Electronic permittivity and band gap for a set of crystals with the zinc-blende structure

For 6 crystals with the zinc-blende structure, the electronic permittivity and band gap were calculated with PBE+D3(BJ) using Quantum ESPRESSO, and the results are collected in the following table. Before these calculations, all structures were relaxed with PBE. The mean atomic mass follows from the chemical formula alone and is not a result of the calculations.

```
crystal,electronic relative permittivity,band gap (eV),mean atomic mass (u)
AlAs,9.470,1.5,50.95
AlP,8.114,1.6,28.98
SiC,6.983,1.4,20.05
GaN,6.109,1.6,41.87
AgI,5.127,1.3,117.39
AlN,4.582,3.3,20.49
```

Here, electronic permittivity and band gap vary without any clear connection between them. The electronic permittivity spans from 4.582 for AlN up to 9.470 for AlAs.